### Worked example: minimum direct gaps of crystals that contain iodine

Consider the following 10 crystals that contain iodine. Their minimum direct gaps were calculated using Elk 10.4.9 at the LDA level, and the results are given in the table. The crystal structures had been relaxed beforehand with PBE+D3(BJ). The mean atomic mass is simply worked out from the formula, and so stands apart from the calculated values.

| crystal | mean atomic mass (u) | minimum direct gap (eV) |
|---|---|---|
| PbI2 (CdI2 type) | 154 | 2.00 |
| HfPI (P3m1) | 112 | 1.88 |
| Zn2AsI (P3m1) | 83 | 0.15 |
| BiIO (P4/nmm) | 117 | 1.73 |
| ZrPI (P3m1) | 83 | 1.60 |
| CuI (P3m1) | 95 | 1.39 |
| TiPI (P3m1) | 69 | 0.69 |
| CuI (zinc blende) | 95 | 1.02 |
| CaCdI4 (P2/m) | 110 | 2.14 |
| ZnCdI2Br2 (Pmm2) | 99 | 1.77 |

The largest minimum direct gap in the table belongs to CaCdI4, at 2.14 eV, and the smallest to Zn2AsI, at 0.15 eV. The minimum direct gap and the mean atomic mass broadly rise together: the crystals with a larger minimum direct gap are, for the most part, those with a higher mean atomic mass. This does not hold for every pair. Although the minimum direct gap of ZrPI (1.60 eV) is larger than that of CuI (zinc blende) (1.02 eV), the mean atomic mass of ZrPI is lower: 83 u against 95 u. Going down the group, the minimum direct gap increases without a break: TiPI 0.69 eV, ZrPI 1.60 eV, HfPI 1.88 eV.